Below are the surface energy and mean nearest-neighbour distance of 6 films with (10-10) faces that contain gold. All values were calculated at the EAM level with LAMMPS.

| crystal | crystal structure | film | surface energy (J/m²) | mean nearest-neighbour distance (Å) |
|---|---|---|---|---|
| Mg5Au(10-10) | R32 | 4.6 Å | 0.6 | 2.962 |
| AgAu(10-10) | R-3m | 5.1 Å | 1.0 | 2.720 |
| Ag2Au7(10-10) | P-31m | 8.6 Å | 1.1 | 2.748 |
| NiAu(10-10) | R-3m | 4.9 Å | 1.3 | 2.516 |
| AuPd(10-10) | R-3m | 5.7 Å | 1.4 | 2.711 |
| AuPt(10-10) | R-3m | 4.1 Å | 1.6 | 2.660 |

Crystals with a larger mean nearest-neighbour distance tend to have a lower surface energy, although the trend is not strict. Compare Ag2Au7(10-10) with AgAu(10-10). The mean nearest-neighbour distance is 2.748 Å for Ag2Au7(10-10) and 2.720 Å for AgAu(10-10), so it is larger for Ag2Au7(10-10), yet the surface energy of Ag2Au7(10-10), 1.1 J/m², is higher than the 1.0 J/m² of AgAu(10-10). Of the crystals listed, AuPt(10-10) has the highest surface energy, at 1.6 J/m², while Mg5Au(10-10) has the lowest, at 0.6 J/m².